GPAW 26.7.0 was used with RPBE for all entries. The table holds Poisson's ratio and shear modulus. It covers 7 crystals of three elements.

```
crystal,Poisson's ratio,shear modulus (GPa)
Ge4Te3S (Pm-3m),0.170,39.59
Ge4TeS3 (Pm-3m),0.185,42.22
NbVC2 (P4/mmm),0.218,198.16
SiGeSn2 (P-4m2),0.225,31.29
Al2SbAs (P-4m2),0.243,33.30
Al3As2P (P3m1),0.247,41.68
HfPtSi (half-Heusler),0.320,62.82
```

- Among these crystals, HfPtSi has the highest Poisson's ratio. Ge4Te3S has the lowest one.
- There is no clear trend between the Poisson's ratio and the shear modulus. High and low values are mixed.
- Averages help here. The 3 crystals that contain germanium reach a mean Poisson's ratio of 0.193. The rest give a mean of 0.257.